### Maximum atomic spin moment and surface energy of films with (110) faces

This entry covers 12 films with (110) faces. Their maximum atomic spin moment and surface energy come from LDA calculations run in SIESTA 5.4.2.

| crystal | crystal structure | film | max. spin moment of an atom (μB) | surface energy (J/m²) |
|---|---|---|---|---|
| MnCoNi2(110) | Pmmm | 7.9 Å | 3.148 | 2.897 |
| MnZnS2(110) | P4/mmm | 9.8 Å | 3.988 | 0.637 |
| CoNi(110) | P4/mmm | 10.3 Å | 1.812 | 3.321 |
| FeNi(110) | P4/mmm | 3.5 Å | 2.799 | 3.336 |
| MnNiSb(110) | half-Heusler | 6.2 Å | 3.859 | 1.745 |
| MnFe(110) | CsCl type | 5.9 Å | 1.539 | 3.620 |
| MnGa(110) | P4/mmm | 9.4 Å | 2.701 | 1.984 |
| MnPtSb(110) | half-Heusler | 8.8 Å | 3.949 | 1.422 |
| MnNi2Sb(110) | Heusler | 6.2 Å | 3.609 | 1.614 |
| CoNiPd2(110) | Pmmm | 8.5 Å | 1.900 | 2.244 |
| CdCoIrSi(110) | P4mm | 4.0 Å | 1.089 | 2.244 |
| Fe2PdPt(110) | Pmmm | 8.7 Å | 2.942 | 2.430 |

- Crystals with a higher surface energy mostly have a smaller maximum atomic spin moment.
- FeNi(110) does not fit this tendency. Its surface energy is higher than that of CdCoIrSi(110) (3.336 J/m² against 2.244 J/m²), yet its maximum atomic spin moment is larger (2.799 μB against 1.089 μB).
- The largest maximum atomic spin moment belongs to MnZnS2(110), and the smallest to CdCoIrSi(110).